Calculations with PET-OMat-S, performed in UPET, provide the density and mean nearest-neighbour distance of the 9 crystals that contain niobium shown below. The chemical formula fixes the mean atomic mass, so this quantity requires no calculation.

```json
[
  {"crystal": "NbN", "structure": "P-62m", "mean atomic mass (u)": 53.5, "density (g/cm³)": 7.6, "mean nearest-neighbour distance (Å)": 2.1051},
  {"crystal": "TaNb2N3", "structure": "P2/m", "mean atomic mass (u)": 68.1, "density (g/cm³)": 10.3, "mean nearest-neighbour distance (Å)": 2.1797},
  {"crystal": "HfNbN2", "structure": "P-6m2", "mean atomic mass (u)": 74.9, "density (g/cm³)": 11.0, "mean nearest-neighbour distance (Å)": 2.2416},
  {"crystal": "NbW4Si7Ge3", "structure": "Cm", "mean atomic mass (u)": 82.9, "density (g/cm³)": 9.6, "mean nearest-neighbour distance (Å)": 2.6387},
  {"crystal": "NbVAsP", "structure": "Imm2", "mean atomic mass (u)": 62.4, "density (g/cm³)": 6.6, "mean nearest-neighbour distance (Å)": 2.5014},
  {"crystal": "HfTi2NbN4", "structure": "C2/m", "mean atomic mass (u)": 52.9, "density (g/cm³)": 8.3, "mean nearest-neighbour distance (Å)": 2.1432},
  {"crystal": "NbW", "structure": "P4/mmm", "mean atomic mass (u)": 138.4, "density (g/cm³)": 13.1, "mean nearest-neighbour distance (Å)": 2.6979},
  {"crystal": "TaNbV", "structure": "Imma", "mean atomic mass (u)": 108.3, "density (g/cm³)": 10.6, "mean nearest-neighbour distance (Å)": 2.7459},
  {"crystal": "TiNbN2", "structure": "P-3m1", "mean atomic mass (u)": 42.2, "density (g/cm³)": 6.6, "mean nearest-neighbour distance (Å)": 2.1734}
]
```

Among these crystals, TaNbV shows the largest mean nearest-neighbour distance (2.7459 Å), while NbN shows the smallest (2.1051 Å). A larger mean nearest-neighbour distance tends to go with a higher mean atomic mass, although the relation is not strict. Against this tendency, the mean atomic mass of TiNbN2 is lower than that of NbN, 42.2 u as opposed to 53.5 u, even though TiNbN2 has the larger mean nearest-neighbour distance of the two (2.1734 Å as opposed to 2.1051 Å).